Crystals that contain aluminium: calculated formation energy and volume per atom

The table lists the formation energy and volume per atom of 15 crystals that contain aluminium, calculated with PBE in VASP. The column with the mean atomic mass follows from the formula alone. Volumes from PBE tend to be slightly larger than measured ones, which makes the densities slightly too low.

| crystal | structure | mean atomic mass (u) | formation energy (eV/atom) | volume per atom (Å³) |
|---|---|---|---|---|
| AlInSbN | R3m | 69.4 | 0.019 | 22.3 |
| AlIn2SbP2 | I4mm | 73.4 | −0.001 | 23.7 |
| Al2CuAg | R3m | 56.3 | −0.035 | 15.6 |
| AlGa2SbAs2N2 | P3m1 | 58.3 | −0.049 | 17.8 |
| AlIn3Sb4 | Pmm2 | 107.3 | −0.129 | 34.8 |
| Al2In3Sb4P | R3m | 91.6 | −0.149 | 31.8 |
| Al3SbAs2P2 | Fmm2 | 51.8 | −0.249 | 24.3 |
| Al3Mo | I4/mmm | 44.2 | −0.257 | 15.2 |
| HoAl6Fe6 | Immm | 50.9 | −0.387 | 14.0 |
| AlGa3Ir4 | Im-3m | 125.6 | −0.504 | 14.2 |
| Al5P3N2 | R3m | 25.6 | −0.613 | 16.4 |
| Al2CoNi | Pm | 42.9 | −0.621 | 11.9 |
| YAlInN3 | P2_1 | 45.5 | −0.925 | 14.5 |
| YScAl3N5 | Imm2 | 28.5 | −1.221 | 10.6 |
| La2ScAlO6 | R-3 | 44.6 | −3.411 | 12.3 |

Among these crystals, the volume per atom is largest for AlIn3Sb4, at 34.8 Å³, and smallest for YScAl3N5, at 10.6 Å³. The volume per atom and the formation energy tend to rise together: a larger volume per atom usually comes with a higher formation energy. AlIn3Sb4 and AlInSbN run against this tendency. The volume per atom is 34.8 Å³ for AlIn3Sb4 and 22.3 Å³ for AlInSbN, but the formation energy of AlIn3Sb4, −0.129 eV/atom, is lower than that of AlInSbN, 0.019 eV/atom. Of the crystals in the table, 6 contain antimony. Their mean volume per atom is 25.8 Å³, while the others average 13.9 Å³.